Calculated effective hole mass and band gap for crystals of four elements

Below are effective hole mass and band gap for 6 crystals of four elements. They come from calculations with PBE+D3(BJ), carried out in VASP.

| crystal | hole mass (mₑ) | band gap (eV) |
|---|---|---|
| LiSbBr2F2 (Pmn2_1) | 1.4 | 2.8 |
| AsPBr4N2 (Cm) | 1.9 | 2.1 |
| CsPbICl2 (P4/mmm) | 0.2 | 1.5 |
| Al3Ga5Se6S2 (P3m1) | 0.4 | 1.0 |
| W2MoSe2S4 (P3m1) | 0.7 | 0.7 |
| Mo2TeSe2S (P-3m1) | 2.1 | 0.4 |

Of all entries, LiSbBr2F2 shows the largest band gap (2.8 eV) and Mo2TeSe2S the smallest (0.4 eV). In this table I see no clear relation between effective hole mass and band gap. For the 3 entries that contain sulfur, the mean band gap is 0.7 eV. The remaining entries give 2.1 eV.

The band gaps here are from PBE+D3(BJ), which usually places them below the measured values.